**Surface energy and mean nearest-neighbour distance of films that contain zirconium**

The calculations used PET-OMAD-S in UPET and cover 12 films that contain zirconium. For each, the table gives the surface energy and mean nearest-neighbour distance.

| crystal | crystal structure | film | surface energy (J/m²) | mean nearest-neighbour distance (Å) |
|---|---|---|---|---|
| ZrHfSe4(100) | I-4m2 | 7.9 Å | 0.463 | 2.548 |
| Zr3Ti2VC6(010) | C2/m | 9.6 Å | 3.344 | 2.071 |
| Zr3Al(0001) | P6_3/mmc | 5.0 Å | 1.567 | 2.882 |
| LiZr(100) | P4/nmm | 7.5 Å | 1.190 | 2.941 |
| ZrSiC2(11-20) | R3m | 8.3 Å | 1.341 | 1.936 |
| ZrTi3N4(010) | C2/m | 7.6 Å | 2.898 | 2.025 |
| ZrTi4N5(001) | I4/m | 4.3 Å | 1.349 | 2.054 |
| ZrSiO4(001) | I4_1/a | 5.2 Å | 1.032 | 1.732 |
| ZrO2(100) | P4_2/nmc | 7.2 Å | 1.118 | 2.008 |
| ZrTiN2(11-20) | R-3m | 6.2 Å | 2.870 | 2.032 |
| ZrTi2CN2(110) | I4/mmm | 4.4 Å | 1.396 | 2.055 |
| ZrNbCN(11-20) | P3m1 | 4.7 Å | 2.972 | 2.060 |

The mean nearest-neighbour distance is largest for LiZr(100) and smallest for ZrSiO4(001). The mean nearest-neighbour distance does not follow the surface energy in any clear way here.